**Worked example: product of resistivity and mean free path, bulk modulus and density of states near the Fermi level for crystals with the rock-salt structure**

We consider 7 crystals with the rock-salt structure. For each of them, product of resistivity and mean free path, bulk modulus and density of states near the Fermi level were calculated with AM05, using VASP 6.6.1.

```
crystal  resistivity × mean free path (×10⁻¹⁶ Ω m²)  bulk modulus (GPa)  DOS within 0.2 eV of the Fermi level (states/eV per atom)
YAs                                            54.9                  81                                                       0.12
ZrC                                            31.3                 236                                                       0.15
TiC                                            23.8                 270                                                       0.15
SnAs                                            9.3                  72                                                       0.31
NbC                                             7.1                 323                                                       0.37
TaC                                             6.9                 350                                                       0.31
TiN                                             6.0                 303                                                       0.40
```

Compare any two crystals in the table. In most cases, the one with the larger product of resistivity and mean free path has the lower density of states near the Fermi level. An exception to the trend: NbC has a larger product of resistivity and mean free path than TaC (7.1 ×10⁻¹⁶ Ω m² against 6.9 ×10⁻¹⁶ Ω m²), but a higher density of states near the Fermi level (0.37 states/eV per atom against 0.31 states/eV per atom). For YAs the product of resistivity and mean free path is 54.9 ×10⁻¹⁶ Ω m², the largest value in the table. For TiN it is 6.0 ×10⁻¹⁶ Ω m², the smallest value.